Calculated with revPBE in Quantum ESPRESSO, the band gaps of 13 crystals of three elements are collected in the table below. Before these calculations, all structures were relaxed with PBE. Unlike the other columns, the mean atomic mass comes from the formula rather than from the calculations.

| crystal | structure | band gap (eV) | mean atomic mass (u) |
|---|---|---|---|
| Co2NiRu | Pmm2 | 0.000 | 69.41 |
| Zr3TaC4 | P-6m2 | 0.000 | 62.83 |
| TaIrSi2 | Pmn2_1 | 0.000 | 107.33 |
| Ga3As2N | P3m1 | 0.000 | 62.17 |
| FePbO2 | P4/mmm | 0.000 | 73.76 |
| ZrW3O8 | P-4m2 | 0.000 | 64.23 |
| MnNiCl4 | Cmmm | 0.160 | 42.57 |
| Si4GeSn | P3m1 | 0.245 | 50.61 |
| Na2NiCl4 | Pbam | 1.105 | 35.21 |
| SrSnO3 | P4/mbm | 1.467 | 50.87 |
| SrTiO3 | Imma | 1.933 | 36.70 |
| Rb4SnO4 | P-1 | 2.346 | 58.29 |
| La3YO6 | R-3 | 4.027 | 60.16 |

Taken over the whole table, a lower mean atomic mass is mostly found together with a larger band gap. With a band gap of 4.027 eV, La3YO6 exceeds MnNiCl4 (0.160 eV) in this respect, yet the mean atomic mass of La3YO6, 60.16 u, is higher than that of MnNiCl4, 42.57 u. The 6 crystals that contain oxygen have a mean band gap of 1.629 eV, the others one of 0.216 eV.